Calculated density of states near the Fermi level, density and mean nearest-neighbour distance of crystals of space group P4/mmm that contain palladium

The table lists the density of states near the Fermi level, density and mean nearest-neighbour distance of 8 crystals of space group P4/mmm that contain palladium. We calculate all values with LDA in GPAW.

\begin{tabular}{lrrr}
\hline
crystal & DOS within 0.2 eV of the Fermi level (states/eV per atom) & density (g/cm³) & mean nearest-neighbour distance (Å) \\
\hline
Hg2Pd & 0.402 & 13.4 & 2.737 \\
PdPt & 1.796 & 17.4 & 2.731 \\
Mg2ZnPd & 0.289 & 5.8 & 2.708 \\
VPd & 0.901 & 9.8 & 2.630 \\
AlCuPd2 & 0.176 & 9.7 & 2.596 \\
TlPd5Se & 0.451 & 12.1 & 2.594 \\
CaPd5Se & 0.353 & 9.6 & 2.589 \\
CoPdSi4 & 0.208 & 5.6 & 2.327 \\
\hline
\end{tabular}

PdPt has the highest density of states near the Fermi level in the table (1.796 states/eV per atom), and AlCuPd2 has the lowest density of states near the Fermi level (0.176 states/eV per atom). A higher density mostly goes with a higher density of states near the Fermi level in this set. Hg2Pd and VPd illustrate a departure: the density is 13.4 g/cm³ for Hg2Pd and 9.8 g/cm³ for VPd, but the density of states near the Fermi level of Hg2Pd (0.402 states/eV per atom) is lower than that of VPd (0.901 states/eV per atom). Although the density of VPd (9.8 g/cm³) is close to that of AlCuPd2 (9.7 g/cm³), their density of states near the Fermi level differs clearly, at 0.901 states/eV per atom and 0.176 states/eV per atom. As is usual for LDA, the calculated volumes are slightly too small and the densities correspondingly slightly too high.